**Elastic constant C44 and volume per atom in a set of crystals that contain aluminium**

Here we have 8 crystals that contain aluminium, and for each of them the elastic constant C44 and volume per atom as calculated with PET-OMat-S+D3(BJ). The calculations were run in UPET.

```
crystal,C44 (GPa),volume per atom (Å³)
AlN (rock salt),281,8.2
Sc2AlInN4 (R-3m),104,10.8
AlF3 (R-3c),78,11.0
AlInAs2 (P-4m2),41,25.5
Al2AsP (P3m1),35,21.5
AlInSe3 (R3c),23,22.7
AlGa2In3Sb6 (P3m1),17,32.0
Al2TeSe (P3m1),4,27.3
```

The volume per atom spans from 8.2 Å³ for AlN up to 32.0 Å³ for AlGa2In3Sb6. As a rule, though not a strict one, the crystals with a higher elastic constant C44 are those with a smaller volume per atom. The tendency does not always hold. For AlInAs2 the elastic constant C44 is 41 GPa, for Al2AsP it is 35 GPa. The volume per atom of AlInAs2 is 25.5 Å³, which is larger than the 21.5 Å³ of Al2AsP.